### Formation energy and effective hole mass in a set of crystals of space group R3m

Here we look at 14 crystals of space group R3m. Their formation energy and effective hole mass were calculated with PBE, using CP2K, and are given in the table. We did not need any calculation for the mean atomic mass, because it comes straight from the formula.

```
crystal      formation energy (eV/atom)  mean atomic mass (u)  hole mass (mₑ)
Ga7AsP6                          −0.443                 53.49             0.2
Al5Sb2As3                        −0.324                 60.32             0.2
ZrHfPb2O6                        −2.555                 78.01             0.8
TiFeO3                           −1.789                 30.34             1.1
Sc4Al2GaN7                       −1.447                 28.68             0.6
Na2ZrAlBO6                       −2.486                 24.64             1.8
Y2ZnO4                           −2.840                 43.88             2.6
Zn5Te3Se2                        −0.531                 86.76             0.2
Mg2Zn5CdSe8                      −0.812                 69.98             0.4
LuScO3                           −3.493                 53.58             0.9
Si7GeC8                          −0.179                 22.83             0.7
ZrAlIn2BO6                       −2.153                 41.33             1.1
Al4Bi3AsO12                      −1.994                 50.09             1.5
Al3In2Sb5                        −0.154                 91.94             0.1
```

Al3In2Sb5 comes out with the highest formation energy in the table, −0.154 eV/atom, while LuScO3 has the lowest, −3.493 eV/atom. Crystals with a larger effective hole mass mostly have a lower formation energy. One case that goes against this is Na2ZrAlBO6 compared with LuScO3. With an effective hole mass of 1.8 mₑ against 0.9 mₑ, Na2ZrAlBO6 has the larger effective hole mass, but its formation energy of −2.486 eV/atom is higher than the −3.493 eV/atom of LuScO3. For the 7 crystals in the table that contain oxygen, the mean formation energy comes to −2.473 eV/atom. For all the others it is −0.556 eV/atom.